### Films that contain selenium: calculated band gap, surface energy, ionisation energy and electron affinity

Below are 10 films that contain selenium. Their band gap, surface energy, ionisation energy and electron affinity come from PBE calculations carried out in GPAW.

| crystal | crystal structure | film | band gap (eV) | surface energy (J/m²) | ionisation energy (eV) | electron affinity (eV) |
|---|---|---|---|---|---|---|
| Pb6SeS5(010) | C2/m | 19.2 Å | 0.24 | 0.4 | 4.3 | 4.1 |
| Ge3TeSeS(010) | Cm | 10.0 Å | 0.73 | 0.2 | 5.0 | 4.2 |
| In4SeS5(100) | C2 | 9.7 Å | 0.82 | 0.3 | 6.0 | 5.2 |
| Bi3SbTe5Se(010) | Cm | 8.6 Å | 0.89 | 0.3 | 5.0 | 4.1 |
| Bi2Se3(100) | Pnma | 17.5 Å | 0.95 | 0.1 | 5.3 | 4.4 |
| ZnIn2Se4(101) | I-42m | 10.5 Å | 1.02 | 0.4 | 5.7 | 4.7 |
| CdSe(11-20) | NiAs type | 4.1 Å | 1.26 | 0.1 | 6.0 | 4.8 |
| Sb2Te2Se(010) | Cm | 4.2 Å | 1.47 | 0.1 | 5.0 | 3.5 |
| GeSe2(110) | I-42d | 8.5 Å | 1.49 | 0.4 | 6.1 | 4.6 |
| Zn4TeSe2S(11-20) | P3m1 | 10.2 Å | 1.59 | 0.2 | 5.4 | 3.8 |

Of all entries, GeSe2(110) has the highest ionisation energy (6.1 eV) and Pb6SeS5(010) has the lowest (4.3 eV). The electron affinity and the ionisation energy tend to rise together: a larger electron affinity usually means a higher ionisation energy. For Ge3TeSeS(010) and Zn4TeSe2S(11-20), the electron affinity is 4.2 eV and 3.8 eV, and the ionisation energy is 5.0 eV and 5.4 eV. Here the crystal with the larger electron affinity has the lower ionisation energy, against the tendency.